Progress table: formation energy and band gap of crystals of space group Cm

The table below lists the formation energy and band gap I have calculated so far for 8 crystals of space group Cm, using PBE in Quantum ESPRESSO 7.5. Mean atomic masses follow from the formulas alone. They are not output of the calculations.

| crystal | formation energy (eV/atom) | mean atomic mass (u) | band gap (eV) |
|---|---|---|---|
| Li3PSeS3 | -0.90 | 28 | 2.4 |
| ScGaInN3 | -0.65 | 45 | 1.5 |
| Si3Ge2SnC2 | 0.22 | 47 | 0.0 |
| ZrHf2SnO8 | -2.97 | 58 | 3.6 |
| Ga7InAs3P5 | -0.36 | 61 | 0.8 |
| Hg4B3SbO10 | -1.24 | 62 | 1.4 |
| Al3Ga3Bi2SbAs3 | -0.18 | 88 | 0.0 |
| Sc2Ge2Te5 | -0.68 | 97 | 0.7 |

Broadly, a crystal with a larger band gap has a lower formation energy in these results. I note an exception in Li3PSeS3 compared with Hg4B3SbO10: its band gap is larger (2.4 eV versus 1.4 eV), while its formation energy is higher (-0.90 eV/atom versus -1.24 eV/atom).